## Density, volume per atom and formation energy of crystals of space group P-6m2

Here you will find calculated values of the density, volume per atom and formation energy for 13 crystals of space group P-6m2. The calculations were done with MACE-MPA-0 in MACE. The mean atomic mass needs no calculation. It is given by the formula of each crystal.

```
crystal      density (g/cm³)  volume per atom (Å³)  formation energy (eV/atom)  mean atomic mass (u)
Co3Ni3WMo              11.19                11.731                     -0.0551                 79.08
Cu6PtIr                12.47                12.794                      0.0104                 96.07
MgSc2PbO6               5.38                12.881                     -2.4964                 41.74
GaFe2Si                 6.21                14.011                     -0.2444                 52.37
LaGaNi4                 8.20                14.972                     -0.4176                 73.90
Pt8SiGe3               15.77                15.852                     -0.3244                150.55
Mg2ZnCdAgAu             7.78                18.894                     -0.2256                 88.54
Ca3TiAs2C               3.42                22.873                     -0.3574                 47.14
InNiSn2                 7.42                23.000                     -0.0600                102.73
NaCa4AsO3               2.42                23.377                     -1.9401                 34.02
KCa4AsO3                2.46                24.219                     -1.9761                 35.81
RbCa4AsO3               2.73                24.962                     -1.9693                 40.97
Ba3Te2Se                4.91                42.016                     -1.8337                124.36
```

In most cases, a crystal whose density is higher also has a formation energy that is higher, although there are exceptions. Compare MgSc2PbO6 with NaCa4AsO3. Although MgSc2PbO6 has the higher density (5.38 g/cm³, against 2.42 g/cm³ for NaCa4AsO3), its formation energy of -2.4964 eV/atom is lower than the -1.9401 eV/atom of NaCa4AsO3.